### Calculated values of maximum gap near the Fermi level and maximum atomic spin moment across chlorine interstitials

The table below lists the calculated maximum gap near the Fermi level and maximum atomic spin moment of 8 chlorine interstitials. All values were obtained with PBEsol in VASP.

| crystal | crystal structure | defect | max. gap near the Fermi level (eV) | max. spin moment of an atom (μB) |
|---|---|---|---|---|
| BaSrCl4 | P4/mmm | Cl interstitial, cell of 25 atoms | 4.77 | 0.4 |
| CsCl | rock salt | Cl interstitial, cell of 33 atoms | 4.42 | 0.3 |
| RbCl | rock salt | Cl interstitial, cell of 33 atoms | 4.34 | 0.3 |
| Li5BrCl4 | Immm | Cl interstitial, cell of 31 atoms | 4.01 | 0.3 |
| CaCl2 | Pnnm | Cl interstitial, cell of 25 atoms | 3.87 | 0.4 |
| La2NCl3 | Ibam | Cl interstitial, cell of 25 atoms | 3.18 | 0.2 |
| NaCl | rock salt | Cl interstitial, cell of 33 atoms | 3.15 | 0.3 |
| Na2CdCl4 | Pbam | Cl interstitial, cell of 29 atoms | 2.89 | 0.4 |

Of all the entries, the Cl interstitial in BaSrCl4 reaches the largest maximum gap near the Fermi level, 4.77 eV, whereas the Cl interstitial in Na2CdCl4 shows the smallest, 2.89 eV. Sorting the crystals by maximum atomic spin moment brings no visible order to their maximum gap near the Fermi level.